Below are 17 crystals that contain carbon. For each, the table gives formation energy and volume per atom, calculated with SevenNet-l3i5 in SevenNet.

```
crystal      structure  formation energy (eV/atom)  volume per atom (Å³)
K4HfCS6           Imm2                      -0.981                29.416
VTl2CS           P-6m2                       0.196                19.092
Si9C               I-4                       0.097                18.322
CaGaC           P4/nmm                       0.263                18.123
RbSrCO3F         P-6m2                      -2.456                17.304
Zr3Ti3In2C2       P4mm                      -0.566                17.292
Cd2Sn2C3           R3m                       0.985                16.968
KCaCO3F          P-6m2                      -2.467                14.879
GeCO4               C2                      -1.297                14.518
LuYIr6C4        P6/mmm                       0.105                12.991
NbVC2            P-6m2                      -0.247                12.308
HfSi2CN2          P3m1                      -0.430                10.983
Lu2C2O7           C2/m                      -2.217                10.541
TiMo2C3          P-6m2                      -0.241                10.437
MgAlHC          P4/mmm                       0.048                 9.585
YC6              Pm-3m                       1.549                 9.175
CO2             P6_222                      -0.603                 8.373
```

Volume per atom spans from 8.373 Å³ for CO2 to 29.416 Å³ for K4HfCS6. So K4HfCS6 has the largest volume per atom and CO2 the smallest volume per atom. In this table, formation energy and volume per atom show no clear relation.

Whether each crystal can be made is a separate question. Calculations like these leave it open. Some of the crystals exist only on paper.